Here we report calculated maximum atomic spin moment and maximum gap near the Fermi level for 9 point defects in crystals that contain nitrogen. All values come from optB88-vdW calculations run in SIESTA. We used structures that had previously been relaxed with PBE.

| crystal | crystal structure | defect | max. spin moment of an atom (μB) | max. gap near the Fermi level (eV) |
|---|---|---|---|---|
| ScAl2InN4 | Pm | Ge-doped, cell of 32 atoms | 0.38 | 0.89 |
| GaAlN2 | P-4m2 | Ga vacancy, cell of 31 atoms | 0.62 | 2.10 |
| Si2GeN4 | P2_1/m | Si vacancy (site 1 of 2), cell of 27 atoms | 0.92 | 2.71 |
| Si3N4 | P6_3/m | N vacancy (site 1 of 2), cell of 41 atoms | 0.20 | 2.32 |
| AlBN2 | – | C-doped, sheet, cell of 32 atoms | 0.66 | 2.55 |
| Si2N2O | Cmc2_1 | S-doped, cell of 30 atoms | 0.47 | 2.70 |
| Si3Ge3N8 | R3 | Si vacancy, cell of 27 atoms | 0.71 | 1.72 |
| AlN | wurtzite | N vacancy, cell of 35 atoms | 0.16 | 2.82 |
| ScN | rock salt | Sc vacancy, cell of 31 atoms | 0.10 | 0.40 |

Looking at the maximum gap near the Fermi level, the largest value belongs to the N vacancy in AlN (2.82 eV) and the smallest to the Sc vacancy in ScN (0.40 eV). The maximum gap near the Fermi level and the maximum atomic spin moment do not appear to be related in any systematic way here. With a nearly equal maximum gap near the Fermi level (2.71 eV versus 2.70 eV), the Si vacancy in Si2GeN4 and S-doped Si2N2O still have a markedly different maximum atomic spin moment, 0.92 μB versus 0.47 μB.